**Calculated volume per atom and density of crystals of space group P3m1**

Below are 19 crystals of space group P3m1 with their volume per atom and density, as calculated using UPET with PET-MAD-S 1.6. No calculation is behind the mean atomic mass. It is fixed by the formula.

| crystal | volume per atom (Å³) | density (g/cm³) | mean atomic mass (u) |
|---|---|---|---|
| AlGa3P2N2 | 15.59 | 4.3 | 41 |
| CdPb2Te2Se | 40.22 | 5.9 | 143 |
| AlGa3AsP3 | 20.95 | 4.0 | 50 |
| InAuSb2 | 31.84 | 7.2 | 139 |
| GaIn2BiP2 | 27.60 | 5.7 | 95 |
| Ge2Sn | 27.12 | 5.4 | 88 |
| AlGa2Sb3 | 29.12 | 5.1 | 89 |
| AlGa2SbN2 | 16.05 | 5.5 | 53 |
| AlBSbAs | 20.79 | 4.7 | 59 |
| Zn4SeS3 | 20.36 | 4.5 | 55 |
| Hf2Ta | 20.47 | 14.5 | 179 |
| GaInAsN | 18.96 | 6.0 | 68 |
| HfSi2C3 | 12.16 | 6.2 | 45 |
| ZnHgTeS | 27.23 | 6.5 | 106 |
| Al2GaSb2As | 27.06 | 4.5 | 74 |
| MgZnHgTe3 | 32.52 | 5.7 | 112 |
| ZnSnAs2 | 25.46 | 5.4 | 83 |
| AlGa2In3P6 | 23.02 | 4.2 | 58 |
| TiSi4SnC4 | 13.21 | 4.1 | 33 |

Of all entries, Hf2Ta has the highest density at 14.5 g/cm³, while AlGa3AsP3 has the lowest at 4.0 g/cm³. As a general tendency, a higher mean atomic mass goes with a higher density in this table. Compare AlGa2Sb3 with HfSi2C3. The mean atomic mass of AlGa2Sb3 is higher (89 u against 45 u), yet its density (5.1 g/cm³) is lower than that of HfSi2C3 (6.2 g/cm³). Why is AlGa2Sb3 less dense than HfSi2C3 when its atoms are heavier? Each atom takes up more room, 29.12 Å³ against 12.16 Å³, and that accounts for it.